## Films with (100) faces, mean nearest-neighbour distance, density of states near the Fermi level, surface energy and work function

The mean nearest-neighbour distance, density of states near the Fermi level, surface energy and work function in this table come from r2SCAN calculations in VASP and cover 8 films with (100) faces.

```
crystal        crystal structure    film  mean nearest-neighbour distance (Å)  DOS within 0.2 eV of the Fermi level (states/eV per atom)  surface energy (J/m²)  work function (eV)
CaAg(100)                   Cmcm   8.2 Å                                 2.95                                                      0.622                    0.7                 2.9
Al5Ag(100)                  C2/m   7.0 Å                                 2.83                                                      0.476                    0.9                 4.0
W5Mo(100)                   C2/m   4.7 Å                                 2.62                                                      1.466                    4.5                 4.1
HfSi(100)                   Pnma  10.2 Å                                 2.55                                                      0.482                    2.6                 2.7
PtRu(100)                 Pmn2_1   5.4 Å                                 2.54                                                      1.410                    2.6                 5.0
NiCu6(100)                  C2/m   4.1 Å                                 2.44                                                      0.440                    1.8                 4.7
PtIrSiGe(100)             Pmn2_1   5.4 Å                                 2.39                                                      0.416                    1.8                 4.9
VO2(100)                P4_2/mnm   9.1 Å                                 1.84                                                      0.369                    0.8                 6.0
```

The largest mean nearest-neighbour distance in the table belongs to CaAg(100) (2.95 Å), the smallest to VO2(100) (1.84 Å). Crystals with a larger work function mostly have a smaller mean nearest-neighbour distance, though not in every case. Al5Ag(100) does not fit the trend. Compared with HfSi(100), its work function is larger (4.0 eV against 2.7 eV), while its mean nearest-neighbour distance is larger (2.83 Å against 2.55 Å).